For 14 films that contain titanium, density of states near the Fermi level and mean nearest-neighbour distance were computed with GPAW at the PBEsol level and are collected below.

```
crystal          crystal structure                     film  DOS within 0.2 eV of the Fermi level (states/eV per atom)  mean nearest-neighbour distance (Å)
ZrTi(111)                        –  10 Å, Ti at the surface                                                       1.61                                2.881
TiAl(001)                     C2/m                    4.3 Å                                                       1.45                                2.659
TiSi(100)                     Cmmm                    3.6 Å                                                       1.27                                2.676
TiCu(001)                   P4/nmm                   11.7 Å                                                       1.11                                2.559
TiGe2(001)                    Fddd                    6.6 Å                                                       1.04                                2.639
TiTaC(11-20)                   R3m                    6.2 Å                                                       0.93                                2.077
Ti2WGe6(001)                  C222                    6.7 Å                                                       0.92                                2.634
Ti3CrFe2(110)                    –  12 Å, Cr at the surface                                                       0.81                                2.522
Ti3Mo2Ge10(001)                  –  11 Å, Mo at the surface                                                       0.73                                2.579
TiRu(110)                CsCl type                    8.6 Å                                                       0.71                                2.578
TiNbSi2(100)                     –   7 Å, Nb at the surface                                                       0.66                                2.615
TiNbSi3Ge(100)                  C2                    4.2 Å                                                       0.51                                2.558
Ti2Ta3C5(110)                    –   8 Å, Ti at the surface                                                       0.35                                2.006
HfTiCrN3(010)                 Imm2                    8.6 Å                                                       0.32                                2.074
```

Densities of states near the Fermi level range from 0.32 states/eV per atom for HfTiCrN3(010) to 1.61 states/eV per atom for ZrTi(111). Where the density of states near the Fermi level is higher, the mean nearest-neighbour distance is usually larger too. This does not hold for TiTaC(11-20) and TiNbSi2(100): TiTaC(11-20) has the higher density of states near the Fermi level (0.93 states/eV per atom against 0.66 states/eV per atom), but its mean nearest-neighbour distance is smaller (2.077 Å against 2.615 Å). A further exception is TiCu(001): its density of states near the Fermi level of 1.11 states/eV per atom is higher than the 0.92 states/eV per atom of Ti2WGe6(001), yet its mean nearest-neighbour distance of 2.559 Å is smaller than that of Ti2WGe6(001) (2.634 Å). For TiTaC(11-20) and Ti2WGe6(001), the densities of states near the Fermi level almost coincide at 0.93 states/eV per atom and 0.92 states/eV per atom, while the mean nearest-neighbour distances are 2.077 Å and 2.634 Å.